**Table of mean nearest-neighbour distance, formation energy and density for crystals that contain sulfur**

The data set covers 8 crystals that contain sulfur. Their mean nearest-neighbour distance, formation energy and density are computed values, from PET-OMat-S+D3(BJ) calculations run in UPET. Please note that the mean atomic mass is fixed by the formula alone and is not one of the calculated quantities.

| crystal | mean nearest-neighbour distance (Å) | formation energy (eV/atom) | mean atomic mass (u) | density (g/cm³) |
|---|---|---|---|---|
| Ga4SeS3 (P3m1) | 2.38 | -0.67 | 56.8 | 4.239 |
| AlIn3S6 (R3) | 2.46 | -0.78 | 56.4 | 4.514 |
| Mg3Zn3Te5S (P3m1) | 2.61 | -0.68 | 78.3 | 4.533 |
| GaIn7S8 (Cm) | 2.50 | -0.61 | 70.6 | 4.619 |
| Sn4TeS7 (P3m1) | 2.61 | -0.47 | 68.9 | 4.772 |
| SnSeS (P2_1/m) | 2.63 | -0.46 | 76.6 | 5.223 |
| ZnCd4Se3S2 (Imm2) | 2.50 | -0.62 | 81.6 | 5.229 |
| Hg4Se3S (Pm) | 2.49 | -0.14 | 133.9 | 8.551 |

At 8.551 g/cm³, the density of Hg4Se3S is the highest in the table, whereas that of Ga4SeS3, at 4.239 g/cm³, is the lowest. On the whole, density and mean atomic mass rise together: where the density is higher, the mean atomic mass tends to be higher as well. The trend does not hold for Sn4TeS7 and Mg3Zn3Te5S. Although Sn4TeS7 has the higher density of the two (4.772 g/cm³ versus 4.533 g/cm³), its mean atomic mass of 68.9 u is lower than that of Mg3Zn3Te5S (78.3 u). Mg3Zn3Te5S is less dense than Sn4TeS7 although its atoms are heavier, because they take up more room: 28.7 Å³ per atom against 24.0 Å³. Splitting the table, the 4 crystals that contain selenium average 5.811 g/cm³ in density, and the remainder 4.610 g/cm³.